Crystals that contain beryllium: volume per atom, density and band gap

The volume per atom, density and band gap of 7 crystals that contain beryllium were obtained from PBE+D3(BJ) calculations run in SIESTA 5.4.2, and the results are tabulated here. The mean atomic mass was taken from the formula and was not calculated.

| crystal | structure | mean atomic mass (u) | volume per atom (Å³) | density (g/cm³) | band gap (eV) |
|---|---|---|---|---|---|
| BeI2 | Ibam | 88 | 33.248 | 4.375 | 4.01 |
| Zn2BeHgTe4 | C2 | 106 | 28.861 | 6.119 | 1.09 |
| BeBr2 | Ibam | 56 | 25.872 | 3.612 | 5.29 |
| BeCl2 | Ibam | 27 | 21.243 | 2.082 | 6.29 |
| Ca2BeF6 | Immm | 23 | 11.990 | 3.126 | 6.10 |
| Na2BeSiO4 | Pc | 18 | 10.690 | 2.856 | 4.73 |
| Li2BeSiO4 | Pc | 14 | 8.825 | 2.704 | 6.08 |

The calculated volume per atom was largest for BeI2 (33.248 Å³) and smallest for Li2BeSiO4 (8.825 Å³). The mean atomic mass tended to follow the volume per atom. Crystals whose volume per atom was larger generally showed a higher mean atomic mass. BeI2 and Zn2BeHgTe4 went against this. With a volume per atom of 33.248 Å³, BeI2 exceeded Zn2BeHgTe4, at 28.861 Å³, yet the mean atomic mass of BeI2 was 88 u and thus lower than the 106 u of Zn2BeHgTe4. The series BeCl2 21.243 Å³, BeBr2 25.872 Å³, BeI2 33.248 Å³ differed in one element only, taken from successive rows of one group. Each step down gave a higher volume per atom.